For 14 crystals that contain oxygen, the table gives the band gap, density and volume per atom as obtained from SCAN calculations carried out with VASP 6.6.1. Unlike the other columns, the mean atomic mass needs no calculation. It is fixed by the formula alone.

```
crystal             band gap (eV)  density (g/cm³)  volume per atom (Å³)  mean atomic mass (u)
TiPbO4 (Cmmm)                 1.2              7.3                12.146                    53
SrZrSeO2 (P4/mmm)             2.3              5.1                18.904                    58
HfNbPb2O6 (Fm-3m)             0.0              9.5                13.660                    78
SiO2 (P3_221)                 6.5              2.6                12.580                    20
SrRuO3 (I4/mcm)               0.0              6.5                12.120                    47
SnO (zinc blende)             0.0              5.6                19.926                    67
MgSiO3 (Cmcm)                 6.0              4.1                 8.059                    20
RbBiO2 (R-3m)                 0.9              7.3                18.523                    82
Ba2ZrPbO6 (P4/mmm)            0.8              7.3                15.235                    67
BaHfP2O8 (P-3m1)              5.1              4.7                14.851                    42
SrHf2PbO6 (Fm-3m)             3.5              9.0                13.746                    75
PbO (rock salt)               0.0             10.5                17.659                   112
LiInO2 (R-3m)                 2.9              5.9                10.839                    38
CrO (P4_2/mmc)                1.7              4.9                11.501                    34
```

Of the crystals listed, PbO has the highest density, 10.5 g/cm³, and SiO2 the lowest, 2.6 g/cm³. The density and the mean atomic mass go roughly hand in hand: a higher density usually comes with a higher mean atomic mass.

TiPbO4 and SnO show that the rule can fail. The density is higher for TiPbO4 (7.3 g/cm³) than for SnO (5.6 g/cm³), whereas the mean atomic mass is lower for TiPbO4 (53 u) than for SnO (67 u). Why is SnO less dense than TiPbO4 when its atoms are heavier? The volume per atom of SnO is 19.926 Å³, against 12.146 Å³ for TiPbO4. Because density equals the mean atomic mass divided by the volume per atom, the extra room taken by each atom of SnO accounts for its lower density. One more exception involves SrRuO3 and SrZrSeO2. If we compare the two, the density of SrRuO3 is higher, 6.5 g/cm³ against 5.1 g/cm³. Its mean atomic mass, however, is lower: 47 u for SrRuO3 and 58 u for SrZrSeO2. The volume per atom of SrZrSeO2 is 18.904 Å³, while that of SrRuO3 is 12.120 Å³. This difference is why SrZrSeO2 ends up less dense than SrRuO3, despite its heavier atoms, since density is the mean atomic mass divided by the volume per atom. If we separate the 5 crystals that contain lead from the others, their mean density is 8.7 g/cm³ against 5.2 g/cm³.